# Point defects in crystals that contain sulfur compared by maximum shift of a host atom and defect formation energy

The table below lists the maximum shift of a host atom and defect formation energy of 9 point defects in crystals that contain sulfur, calculated with PET-MAD-S 1.6 in UPET.

```
crystal	crystal structure	defect	max. shift of a host atom (Å)	defect formation energy (eV)
Au2S3I	R-3m	Au vacancy (6-fold site), cell of 23 atoms	2.891	-0.27
InAgS2	Fdd2	In interstitial, −1% biaxial strain in the (110) plane, cell of 33 atoms	2.004	1.83
KCu4S3	P4/mmm	H interstitial, cell of 33 atoms	1.205	0.48
Mg8TeSe3S4	P3m1	S interstitial, cell of 49 atoms	1.113	0.98
Mo6SnS8	R-3	Sn-on-Mo antisite, cell of 30 atoms	0.534	2.94
Zn2CdS3	P3m1	Zn vacancy (site 1 of 4), cell of 35 atoms	0.201	4.36
ZrHfGe2S2	P4mm	Hf vacancy, cell of 23 atoms	0.100	3.48
WS2	–	S vacancy, sheet, cell of 35 atoms	0.086	1.74
ZnCuS2	P3m1	Zn-on-Cu antisite, +2% biaxial strain in the (0001) plane, cell of 36 atoms	0.067	-1.43
```

Of the crystals in the table, the Zn vacancy in Zn2CdS3 has the highest defect formation energy, 4.36 eV, and the Zn-on-Cu antisite in ZnCuS2 the lowest, -1.43 eV. Within this set of crystals, the maximum shift of a host atom and the defect formation energy vary without any clear connection between them. We treat the defects as neutral, with energies that refer to exchanging atoms with the pure elements.